Using the unnamed code and PBEsol, the band gap and electron affinity were calculated for 9 films that contain oxygen. The results are tabulated below.

| crystal | crystal structure | film | band gap (eV) | electron affinity (eV) |
|---|---|---|---|---|
| HfVO4(100) | P2_1 | 4.8 Å | 0.23 | 4.9 |
| NiWO4(110) | P2/c | 10.6 Å | 0.29 | 6.9 |
| WSiO4(110) | I4_1md | 4.3 Å | 0.63 | 5.1 |
| ZnO(10-10) | wurtzite | 11.2 Å | 0.88 | 4.9 |
| Pb3O4(100) | Pbam | 13.6 Å | 1.21 | 4.8 |
| TiO2(001) | P4_2/mnm | 8.8 Å | 2.51 | 3.9 |
| NbBiO4(110) | Cmc2_1 | 11.3 Å | 2.68 | 3.7 |
| Li2O(311) | antifluorite | 18.0 Å | 2.78 | 1.4 |
| Ba2ZrO4(100) | I4/mmm | 8.3 Å | 2.89 | 1.0 |

Taken as a whole, the entries with a larger electron affinity show a smaller band gap in most cases. WSiO4(110) and HfVO4(100) run counter to this tendency. WSiO4(110) has the larger electron affinity of the two, 5.1 eV against 4.9 eV, but a larger band gap, 0.63 eV against 0.23 eV.